## Density, density of states near the Fermi level and volume per atom of crystals that contain titanium

Calculated density, density of states near the Fermi level and volume per atom are given for 12 crystals that contain titanium. The calculations were done with PBE in GPAW 26.7.0. Unlike the other columns, the mean atomic mass is taken from the formula. No calculation is needed for it.

| crystal | density (g/cm³) | mean atomic mass (u) | DOS within 0.2 eV of the Fermi level (states/eV per atom) | volume per atom (Å³) |
|---|---|---|---|---|
| Ti2SiC (Pmn2_1) | 4.6 | 34 | 0.4 | 12.37 |
| TiNb2CN2 (I4mm) | 7.2 | 46 | 0.4 | 10.58 |
| Ti2PBr (P-6m2) | 5.0 | 52 | 0.6 | 17.14 |
| TiCu (CsCl type) | 6.3 | 56 | 1.9 | 14.71 |
| ZrTiSi2Ge2 (F222) | 5.8 | 57 | 0.4 | 16.37 |
| TiAlCuAg (P4mm) | 6.6 | 62 | 0.7 | 15.43 |
| TiTaB2 (R-3m) | 8.7 | 63 | 0.4 | 11.89 |
| Hf2Ti2WN5 (Imm2) | 11.0 | 71 | 0.5 | 10.63 |
| TiAl2W (Pmmm) | 7.6 | 71 | 0.5 | 15.70 |
| Ti2PtWSi4 (Pm) | 8.1 | 73 | 0.4 | 15.12 |
| TiNbMo (I4mm) | 7.8 | 79 | 1.5 | 16.79 |
| TiAu4S4 (I-42m) | 7.9 | 107 | 0.0 | 22.43 |

Of all entries, the density of Hf2Ti2WN5 is highest (11.0 g/cm³). That of Ti2SiC is lowest (4.6 g/cm³). The density and the mean atomic mass tend to rise together. A higher density is mostly found with a higher mean atomic mass. One exception is TiNb2CN2 compared with ZrTiSi2Ge2: TiNb2CN2 has the higher density of the two (7.2 g/cm³ against 5.8 g/cm³), yet its mean atomic mass is lower (46 u against 57 u). Why is ZrTiSi2Ge2 less dense than TiNb2CN2 despite heavier atoms? The volume per atom is 16.37 Å³ for ZrTiSi2Ge2 and 10.58 Å³ for TiNb2CN2. Density equals the mean atomic mass divided by this volume, so the larger volume of ZrTiSi2Ge2 explains the result.

Volumes calculated with PBE are usually slightly larger than measured ones. As a result, densities are slightly too low.